Calculated formation energy, density of states near the Fermi level and band gap of crystals that contain barium

Below are the formation energy, density of states near the Fermi level and band gap of 17 crystals that contain barium. These were computed, not measured. We used PBE as run in Quantum ESPRESSO. The mean atomic mass came from the formula alone, not from the calculations.

| crystal | structure | mean atomic mass (u) | formation energy (eV/atom) | DOS within 0.2 eV of the Fermi level (states/eV per atom) | band gap (eV) |
|---|---|---|---|---|---|
| BaAl4Si3 | P4/mmm | 41.2 | -0.1099 | 0.39 | 0.000 |
| BaReBi2 | I-4m2 | 185.4 | 0.0972 | 0.82 | 0.000 |
| BaCa5 | C2/m | 56.3 | 0.0239 | 1.30 | 0.000 |
| BaCaHg2O4 | P4/mmm | 80.3 | -1.3557 | 0.14 | 0.000 |
| BaRu2PbO6 | Imm2 | 64.3 | -1.3359 | 0.38 | 0.000 |
| Ba3Cd2Bi3 | P-4m2 | 158.0 | -0.5121 | 0.36 | 0.000 |
| Ba3WSe6 | Fm-3m | 107.0 | -1.0663 | 0.42 | 0.000 |
| BaSrTi2Se6 | P4/mmm | 79.5 | -1.3605 | 0.37 | 0.000 |
| BaNiSeO | Cmcm | 72.7 | -1.3581 | 0.70 | 0.000 |
| Ba2ZnGeO5 | Pmm2 | 54.7 | -1.9607 | 0.10 | 0.000 |
| BaSrIrO4 | I4mm | 68.7 | -1.8906 | 0.53 | 0.000 |
| Ba3Ca | Fm-3m | 113.0 | 0.0282 | 1.65 | 0.000 |
| Ba2HgGeO5 | Pmm2 | 69.8 | -1.6729 | 0.14 | 0.000 |
| Ba2Ir2N3F3 | Fmm2 | 75.8 | -1.2924 | 0.38 | 0.000 |
| Ba2NbBiO6 | P4/mmm | 67.3 | -2.3290 | 0.11 | 0.000 |
| BaHg | CsCl type | 169.0 | -0.5409 | 0.73 | 0.000 |
| BaNbO3 | cubic perovskite | 55.6 | -2.8410 | 0.26 | 0.000 |

Density of states near the Fermi level and formation energy tended to rise together. A higher density of states near the Fermi level usually came with a higher formation energy. An exception appeared with BaNiSeO. Its density of states near the Fermi level of 0.70 states/eV per atom exceeded the 0.36 states/eV per atom of Ba3Cd2Bi3. Its formation energy of -1.3581 eV/atom was nonetheless lower than that of Ba3Cd2Bi3, which was -0.5121 eV/atom.